### Minimum direct gaps of crystals that contain silicon

For 7 crystals that contain silicon, the table gives the minimum direct gaps. These are calculated values, obtained with PBEsol in GPAW. The crystal structures used here had been relaxed beforehand with PBE. Note the difference in origin: the mean atomic mass follows from the formula, while the other values were calculated.

| crystal | structure | mean atomic mass (u) | minimum direct gap (eV) |
|---|---|---|---|
| TiSi2O6 | C222 | 22.23 | 4.15 |
| LiSi2N3 | Cmc2_1 | 17.52 | 5.45 |
| HfSiN2O | Cc | 50.12 | 3.73 |
| ZrSi2O6 | C2 | 27.04 | 5.32 |
| SiS2 | I-42d | 30.74 | 3.20 |
| Si3N4 | Fd-3m | 20.04 | 3.24 |
| CdSiAs2 | I-42d | 72.58 | 0.32 |

On the whole, the minimum direct gap is smaller where the mean atomic mass is higher, although this is a tendency and not a strict rule. ZrSi2O6 and Si3N4 go against this. Although ZrSi2O6 has the higher mean atomic mass of the two (27.04 u and 20.04 u), its minimum direct gap of 5.32 eV is larger than the 3.24 eV of Si3N4.